# Results for films that contain strontium: mean nearest-neighbour distance and surface energy

Listed below are 13 films that contain strontium together with their mean nearest-neighbour distance and surface energy. These values were obtained from MACE-MPA-0 calculations in MACE 0.3.16.

```
crystal,crystal structure,film,mean nearest-neighbour distance (Å),surface energy (J/m²)
SrCaTe2(110),P4/mmm,19.4 Å,3.24,0.290
Sr2Ag2PbAs(11-20),P-6m2,4.7 Å,2.88,0.566
SrIn2Pt(001),Cmcm,7.9 Å,2.85,0.724
SrSnP(100),P4/nmm,8.6 Å,2.65,0.644
SrAuSi3(100),I4mm,8.8 Å,2.64,0.675
SrCeO3(11-20),P3m1,3.9 Å,2.16,0.699
Sr3MnN3(0001),P6_3/m,7.8 Å,2.13,0.537
SrCuPbO3(100),Imm2,7.0 Å,2.09,0.460
BaSrZrTiO6(100),I-4,5.7 Å,2.04,0.733
SrSb2O6(10-11),P-31m,3.5 Å,2.02,0.863
SrTa2O6(11-20),P-31m,7.9 Å,2.00,0.890
SrCu2O3(100),Cmmm,3.9 Å,1.98,0.836
SrTiO3(100),I4/mcm,5.6 Å,1.98,0.788
```

The highest surface energy in the table belongs to SrTa2O6(11-20) (0.890 J/m²). The lowest belongs to SrCaTe2(110) (0.290 J/m²). The data indicate that surface energy and mean nearest-neighbour distance tend to move in opposite directions. A higher surface energy is mostly accompanied by a smaller mean nearest-neighbour distance. The tendency is not followed by SrIn2Pt(001) and SrCuPbO3(100). Here SrIn2Pt(001) has the higher surface energy, 0.724 J/m² compared with 0.460 J/m², while its mean nearest-neighbour distance of 2.85 Å is larger than the value of 2.09 Å for SrCuPbO3(100). SrIn2Pt(001) and BaSrZrTiO6(100) have almost equal surface energies, 0.724 J/m² and 0.733 J/m². Their mean nearest-neighbour distances, however, are clearly different: 2.85 Å and 2.04 Å.